Point defects in crystals that contain carbon: outward shift of the neighbours, maximum shift of a host atom, defect formation energy and density of states near the Fermi level

The table lists the outward shift of the neighbours, maximum shift of a host atom, defect formation energy and density of states near the Fermi level of 9 point defects in crystals that contain carbon, calculated with PBEsol in Quantum ESPRESSO.

\begin{tabular}{lrrrrrr}
\hline
crystal & crystal structure & defect & mean outward shift of neighbours (Å) & max. shift of a host atom (Å) & defect formation energy (eV) & DOS within 0.4 eV of the Fermi level (states/eV per atom) \\
\hline
Ti2TaNbC4 & R3m & Ti-on-Nb antisite, cell of 32 atoms & -0.024 & 0.027 & -0.764 & 0.29 \\
Hf2CN & R-3m & C-on-N antisite, cell of 28 atoms & -0.010 & 0.013 & 1.918 & 0.21 \\
Zr2HfCN2 & P-3m1 & N-on-C antisite, cell of 24 atoms & 0.006 & 0.019 & -1.940 & 0.30 \\
HfMoCN & P3m1 & N vacancy, cell of 35 atoms & 0.023 & 0.030 & 3.821 & 0.42 \\
HfNbCN & P4/mmm & Hf vacancy, +1.5\% biaxial strain in the (001) plane, cell of 31 atoms & 0.030 & 0.076 & 4.302 & 0.34 \\
Zr3Hf2CN4 & R3m & N vacancy (site 2 of 4), cell of 29 atoms & 0.068 & 0.084 & 3.420 & 0.29 \\
Zr2Hf2C3 & R3m & C vacancy (site 3 of 3), cell of 27 atoms & 0.068 & 0.107 & 1.829 & 0.44 \\
TaWC2 & Pmm2 & Ta vacancy, cell of 31 atoms & 0.136 & 0.157 & 5.433 & 0.47 \\
Si3C & P-4m2 & Si vacancy (next to 2 C), cell of 31 atoms & 0.307 & 0.521 & 0.750 & 0.20 \\
\hline
\end{tabular}

Maximum shift of a host atom and outward shift of the neighbours broadly go together in this set, with a larger maximum shift of a host atom usually matched by a larger outward shift of the neighbours. The Ti-on-Nb antisite in Ti2TaNbC4 and the C-on-N antisite in Hf2CN run against this tendency. The maximum shift of a host atom of the Ti-on-Nb antisite in Ti2TaNbC4 is larger (0.027 Å against 0.013 Å), yet its outward shift of the neighbours is smaller (-0.024 Å against -0.010 Å). The largest outward shift of the neighbours in the table belongs to the Si vacancy in Si3C (0.307 Å). The smallest belongs to the Ti-on-Nb antisite in Ti2TaNbC4 (-0.024 Å). Only neutral defects are treated here, and the energies assume exchange of atoms with the pure elements.